## Calculated electron affinity, band gap and ionisation energy for sheets that contain sulfur

Below are electron affinity, band gap and ionisation energy of 9 sheets that contain sulfur. All values come from PBE calculations in SIESTA 5.4.2. Structural relaxation preceded these calculations and was done with PBE+D3(BJ).

```
crystal             form  electron affinity (eV)  band gap (eV)  ionisation energy (eV)
Re2WMo2S10  single layer                     4.3           0.32                    4.61
MnS2        single layer                     5.0           0.72                    5.74
HfSn2S6         2 layers                     5.9           0.89                    6.79
ZrHf2S6         4 layers                     5.3           0.97                    6.31
MoS2            3 layers                     4.2           1.02                    5.22
PtSnS4          2 layers                     4.9           1.23                    6.11
WMoS4           2 layers                     4.2           1.25                    5.40
W2MoSe2S4   single layer                     3.8           1.78                    5.56
PtS2        single layer                     4.6           1.83                    6.46
```

The ionisation energy and the electron affinity largely follow each other: a higher ionisation energy usually comes with a larger electron affinity. W2MoSe2S4 departs from this. Its ionisation energy is higher than that of Re2WMo2S10 (5.56 eV against 4.61 eV), yet its electron affinity is smaller (3.8 eV against 4.3 eV). PtS2 is a further exception: its ionisation energy is higher than that of MnS2 (6.46 eV against 5.74 eV), yet its electron affinity is smaller (4.6 eV against 5.0 eV). Averaged over the 4 crystals that contain molybdenum, the electron affinity is 4.1 eV. For the rest it is 5.1 eV. The electron affinity is largest for HfSn2S6, at 5.9 eV, and smallest for W2MoSe2S4, at 3.8 eV.